**Density of states near the Fermi level and Fermi velocity of crystals with the half-Heusler structure: calculated values**

Calculations with PBE in Elk 10.4.9 were made for 9 crystals with the half-Heusler structure, and the density of states near the Fermi level and Fermi velocity obtained from them are listed below. The crystal structures had been relaxed beforehand with PBEsol. No calculation was needed for the mean atomic mass, which was obtained from the formula of each crystal.

```
crystal  mean atomic mass (u)  DOS within 0.2 eV of the Fermi level (states/eV per atom)  mean Fermi velocity (×10⁵ m/s)
AlGaCu                  53.42                                                      0.281                          11.668
AlGaAu                  97.89                                                      0.295                          11.392
InAgSn                 113.80                                                      0.306                           9.779
NiPdSi                  64.40                                                      0.592                           6.823
NiPtSi                  93.95                                                      0.604                           6.703
AlGaCo                  51.88                                                      0.649                           5.621
NiIrSi                  93.00                                                      0.816                           3.624
VRuSi                   60.03                                                      1.478                           2.322
VNiSi                   45.91                                                      1.313                           1.433
```

The density of states near the Fermi level ranged from 0.281 states/eV per atom for AlGaCu to 1.478 states/eV per atom for VRuSi. As a tendency, the Fermi velocity decreased across the table as the density of states near the Fermi level increased. An exception was found in VRuSi and VNiSi. Although the density of states near the Fermi level was higher for VRuSi (1.478 states/eV per atom) than for VNiSi (1.313 states/eV per atom), the Fermi velocity of VRuSi was higher: 2.322 ×10⁵ m/s against 1.433 ×10⁵ m/s.